**Volume per atom, minimum direct gap and formation energy for a set of crystals of space group R3m**

The volume per atom, minimum direct gap and formation energy in the following table are calculated values. They were obtained with PBE+D3 in SIESTA for 8 crystals of space group R3m.

| crystal | volume per atom (Å³) | minimum direct gap (eV) | formation energy (eV/atom) |
|---|---|---|---|
| BaCaBr2F2 | 25.58 | 5.011 | -3.2946 |
| BaCaI2F2 | 28.87 | 3.722 | -3.0966 |
| Al7GaP8 | 20.81 | 2.208 | -0.6155 |
| MgZn4Te5 | 30.14 | 1.373 | -0.4035 |
| Zn5Te4Se | 28.07 | 0.788 | -0.3458 |
| ZnCdTeSe | 29.21 | 0.784 | -0.4527 |
| SnPbP2 | 31.87 | 0.593 | 0.0930 |
| InSe | 30.66 | 0.196 | -0.5800 |

With 5.011 eV, the minimum direct gap of BaCaBr2F2 is the largest in this table. The minimum direct gap of InSe, 0.196 eV, is the smallest. On the whole, the minimum direct gap falls as the volume per atom rises: where the volume per atom is larger, the minimum direct gap is mostly smaller.

One exception is BaCaBr2F2, whose volume per atom of 25.58 Å³ is larger than the 20.81 Å³ of Al7GaP8, whilst its minimum direct gap, 5.011 eV, is larger than 2.208 eV. Compare BaCaI2F2 and ZnCdTeSe. Their volume per atom is almost equal, at 28.87 Å³ and 29.21 Å³, while the minimum direct gap is 3.722 eV for BaCaI2F2 and 0.784 eV for ZnCdTeSe.